For 16 point defects in crystals that contain sulfur we calculated the distance to the site's neighbours and change in volume per atom with PET-OMAD-S+D3(BJ), using UPET 0.3.1. The results are collected in the table below.

| crystal | crystal structure | defect | mean distance to neighbours (Å) | change in volume (%) |
|---|---|---|---|---|
| ZnCdSeS | R3m | 14.3% Br | 2.723 | 1.98 |
| Cd2SeS | R-3m | Cl-doped, cell of 28 atoms | 2.841 | 0.90 |
| CdS | zinc blende | Se-doped, cell of 32 atoms | 2.595 | 0.80 |
| Zn2SeS | R3m | Al-doped, cell of 28 atoms | 2.319 | 0.58 |
| ZnS | I-4m2 | 12.5% P, −1% biaxial strain in the (001) plane | 2.277 | 0.26 |
| WS2 | P6_3/mmc | Cl-doped, cell of 24 atoms | 2.450 | 0.17 |
| La2PbS4 | I-42d | Au-doped, cell of 28 atoms | 2.985 | -0.04 |
| ZnCu2GeS4 | I-42m | Ga-doped, cell of 40 atoms | 2.262 | -0.06 |
| KAg2PS4 | I-42m | 25% Mg | 2.464 | -0.08 |
| MoS2 | P6_3/mmc | 12.5% Nb, +1% biaxial strain in the (0001) plane | 2.424 | -0.15 |
| MgCdTeS | Cm | 11.1% Al, −0.5% biaxial strain in the (11-20) plane | 2.515 | -0.40 |
| Sb2TeSeS | P2/m | 6.25% Hg | 2.899 | -0.74 |
| WMoSe2S2 | P3m1 | N-doped, cell of 36 atoms | 2.003 | -0.81 |
| W3MoS8 | Imm2 | V-doped, cell of 24 atoms | 2.326 | -0.90 |
| Cd2Hg4Te3S3 | P3m1 | 25% Ga | 2.484 | -1.47 |
| Cd5Se2S3 | I-4m2 | 20% Ag | 2.479 | -2.31 |

The change in volume per atom spans a range from -2.31 % for Cd5Se2S3 with 20% Ag up to 1.98 % for ZnCdSeS with 14.3% Br. Comparing the distance to the site's neighbours column with the change in volume per atom column, we find no clear pattern between the two.